The table lists 13 crystals that contain lead. For each one it gives the formation energy and elastic constant C13. All values were calculated with MACE-MPA-0 in MACE.

<table>
<tr><th>crystal</th><th>structure</th><th>formation energy (eV/atom)</th><th>C13 (GPa)</th></tr>
<tr><td>CaRu2PbO6</td><td>P4/mmm</td><td>-1.42</td><td>144</td></tr>
<tr><td>TiAl2PbO6</td><td>P4/mmm</td><td>-2.31</td><td>106</td></tr>
<tr><td>Si5Pb</td><td>P3m1</td><td>0.22</td><td>48</td></tr>
<tr><td>BePbS2</td><td>R-3m</td><td>-0.35</td><td>46</td></tr>
<tr><td>ZnAu2Sn2Pb</td><td>R3m</td><td>-0.12</td><td>44</td></tr>
<tr><td>GePb6C5</td><td>P31m</td><td>1.26</td><td>39</td></tr>
<tr><td>Ba2PdPbO4</td><td>I4/mmm</td><td>-1.75</td><td>39</td></tr>
<tr><td>ZnPb3Te4</td><td>R-3m</td><td>-0.35</td><td>32</td></tr>
<tr><td>CaPbSe2</td><td>R-3m</td><td>-1.28</td><td>32</td></tr>
<tr><td>InAgPb2</td><td>P-6m2</td><td>0.09</td><td>29</td></tr>
<tr><td>Ge3Pb</td><td>P-6m2</td><td>0.16</td><td>29</td></tr>
<tr><td>TiPbSeO2</td><td>P4/mmm</td><td>-1.68</td><td>27</td></tr>
<tr><td>Zn3PbS4</td><td>R3m</td><td>-0.66</td><td>26</td></tr>
</table>

Of all crystals in the table, GePb6C5 has the highest formation energy (1.26 eV/atom). TiAl2PbO6 has the lowest formation energy (-2.31 eV/atom). Plot formation energy against elastic constant C13 for these crystals. The points show no clear pattern. Group the crystals by whether they contain oxygen. The 4 that do have a mean formation energy of -1.79 eV/atom. Those that do not have a mean of -0.11 eV/atom.